Here we look at 8 point defects in crystals that contain vanadium. For each one, the distance to the site's neighbours and change in volume per atom were calculated with SevenNet-l3i5, using SevenNet.

| crystal | crystal structure | defect | mean distance to neighbours (Å) | change in volume (%) |
|---|---|---|---|---|
| Ta2VO6 | P4_2/mnm | S-doped, cell of 36 atoms | 2.352 | 2.4 |
| VGe3 | Pm-3n | 25% Hf | 2.995 | 2.9 |
| V3Co | Pm-3n | Mn-doped, cell of 32 atoms | 2.596 | 0.1 |
| Ti5VO10 | Amm2 | 10% N | 2.004 | −1.1 |
| VInC2 | P3m1 | 25% N | 1.852 | −0.2 |
| Mg2V2O7 | C2/m | F-doped, cell of 33 atoms | 2.025 | 1.0 |
| V2AlC | P6_3/mmc | In-doped, cell of 32 atoms | 2.872 | 1.5 |
| TaNb2VO10 | Amm2 | 12.5% Ti | 1.911 | −0.3 |

Of the crystals in the table, VGe3 with 25% Hf has the largest distance to the site's neighbours, at 2.995 Å, and VInC2 with 25% N has the smallest, at 1.852 Å. There is a tendency here: the larger the change in volume per atom, the larger the distance to the site's neighbours. It does not hold for every pair. Compare VInC2 with 25% N with Ti5VO10 with 10% N. Although VInC2 with 25% N has the larger change in volume per atom of the two (−0.2 % and −1.1 %), its distance to the site's neighbours of 1.852 Å is smaller than the 2.004 Å of Ti5VO10 with 10% N.